For each of 11 crystals of two elements, the table gives the formation energy, mean nearest-neighbour distance and elastic constant C11 as calculated with SevenNet-0+D3(BJ) in SevenNet.

| crystal | structure | formation energy (eV/atom) | mean nearest-neighbour distance (Å) | C11 (GPa) |
|---|---|---|---|---|
| MgI2 | CdI2 type | −1.3828 | 2.9153 | 41.09 |
| MgBr2 | CdI2 type | −1.7569 | 2.6755 | 56.41 |
| InSe | P6_3/mmc | −0.5026 | 2.6641 | 60.29 |
| Sb2S3 | R-3m | −0.3528 | 2.6979 | 65.43 |
| MgCl2 | CdI2 type | −2.0468 | 2.5034 | 65.67 |
| InS | P6_3/mmc | −0.6040 | 2.5309 | 83.34 |
| Sn3N4 | I-43d | 0.1246 | 2.0669 | 102.17 |
| CdO | zinc blende | −1.0375 | 2.2115 | 105.04 |
| Sn3N4 | P6_3/m | 0.1436 | 2.0452 | 148.03 |
| ZnO | zinc blende | −1.4738 | 1.9907 | 155.37 |
| BeO | zinc blende | −2.8034 | 1.6434 | 351.80 |

A larger mean nearest-neighbour distance mostly goes with a lower elastic constant C11 in these crystals. The trend does not hold for Sb2S3 relative to MgBr2: mean nearest-neighbour distance 2.6979 Å against 2.6755 Å, elastic constant C11 65.43 GPa against 56.41 GPa. The crystal with the larger mean nearest-neighbour distance thus has the higher elastic constant C11. Averaged over the 3 crystals that contain oxygen, the elastic constant C11 is 204.07 GPa. The average over the others is 77.80 GPa. BeO has the highest elastic constant C11 in the table, 351.80 GPa. The lowest is that of MgI2, 41.09 GPa.